# Properties of crystals of three elements: effective hole mass, density, mean nearest-neighbour distance and minimum direct gap

For each of 6 crystals of three elements, the table records the effective hole mass, density, mean nearest-neighbour distance and minimum direct gap as calculated with RPBE in SIESTA 5.4.2.

| crystal | structure | hole mass (mₑ) | density (g/cm³) | mean nearest-neighbour distance (Å) | minimum direct gap (eV) |
|---|---|---|---|---|---|
| PbTiO3 | cubic perovskite | 0.5 | 7.88 | 2.16 | 1.7 |
| Be2HgS3 | P6_3mc | 0.6 | 4.77 | 2.19 | 1.1 |
| Al3SbAs2 | P3m1 | 0.2 | 3.68 | 2.54 | 0.6 |
| Si2GeO6 | C2 | 3.2 | 3.06 | 1.66 | 4.4 |
| Al5As3P2 | R3m | 0.3 | 3.03 | 2.45 | 2.0 |
| ZrSi2O6 | C2 | 4.7 | 2.74 | 1.68 | 5.4 |

The mean nearest-neighbour distance and the effective hole mass broadly move in opposite directions: where the former is larger, the latter is usually smaller. The tendency does not hold for Be2HgS3 and PbTiO3. With a mean nearest-neighbour distance of 2.19 Å, Be2HgS3 exceeds PbTiO3 (2.16 Å), while its effective hole mass of 0.6 mₑ is larger than the 0.5 mₑ of PbTiO3.